Overview of the calculated band gap and effective electron mass of crystals that contain hafnium

Calculations with PBEsol in CP2K were carried out for 11 crystals that contain hafnium. The resulting band gap and effective electron mass are summarized in the table. The crystal structures had previously been relaxed with r2SCAN. It should be kept in mind that the mean atomic mass follows from the formula and is not a calculated result.

| crystal | band gap (eV) | electron mass (mₑ) | mean atomic mass (u) |
|---|---|---|---|
| HfO2 (fluorite) | 3.95 | 0.779 | 70.16 |
| KYHf2O6 (Amm2) | 3.91 | 0.970 | 58.10 |
| Zr3HfO8 (Pmmm) | 3.40 | 0.797 | 48.35 |
| Sr3Zr2HfO9 (P4/mmm) | 3.30 | 0.476 | 51.19 |
| Ba3Zr2HfO9 (P4/mmm) | 3.11 | 0.462 | 61.13 |
| Hf3SnO8 (Amm2) | 3.01 | 0.522 | 65.18 |
| Ba3HfTi2O9 (P4/mmm) | 1.70 | 0.607 | 55.35 |
| HfGeO4 (R-3m) | 1.64 | 0.367 | 52.52 |
| HfCd4SiO8 (P2/m) | 1.04 | 0.205 | 56.01 |
| HfMoN2O2 (C2/m) | 0.73 | 0.714 | 55.74 |
| Hf2SeN2 (P-3m1) | 0.56 | 0.414 | 92.79 |

The band gap is largest for HfO2 (3.95 eV) and smallest for Hf2SeN2 (0.56 eV). A broad positive relation between effective electron mass and band gap is seen: the crystals with a larger effective electron mass mostly show a larger band gap. One deviation is seen for HfMoN2O2 compared with Ba3Zr2HfO9: the effective electron mass is larger for HfMoN2O2 (0.714 mₑ) than for Ba3Zr2HfO9 (0.462 mₑ), whereas the band gap of HfMoN2O2 (0.73 eV) is smaller than that of Ba3Zr2HfO9 (3.11 eV). A mean band gap of 3.27 eV is obtained for the 3 crystals that contain zirconium, and one of 2.07 eV for the rest.